Here are in-plane Young's modulus and mean nearest-neighbour distance of 8 sheets that contain niobium. Every number comes from a PBE calculation in VASP.

```
crystal  in-plane Young's modulus (N/m)  mean nearest-neighbour distance (Å)
NbTe2                              54.4                               2.8138
NbMoTe4                            55.0                               2.7823
NbTeS                              78.0                               2.5909
NbSeS                              84.9                               2.5233
Nb2SeS3                            87.5                               2.4998
NbMoS4                            106.5                               2.4373
NbWSeS3                           108.8                               2.4537
NbReS4                            118.8                               2.4109
```

The in-plane Young's modulus of NbReS4 is the highest in the set (118.8 N/m), and that of NbTe2 is the lowest (54.4 N/m). Crystals with a larger mean nearest-neighbour distance tend to have a lower in-plane Young's modulus, though not without exceptions. The tendency breaks for NbWSeS3 and NbMoS4. Although the mean nearest-neighbour distance of NbWSeS3 (2.4537 Å) is larger than that of NbMoS4 (2.4373 Å), the in-plane Young's modulus of NbWSeS3 (108.8 N/m) is higher than that of NbMoS4 (106.5 N/m). The 3 crystals that contain tellurium have a mean in-plane Young's modulus of 62.5 N/m, the rest a mean of 101.3 N/m.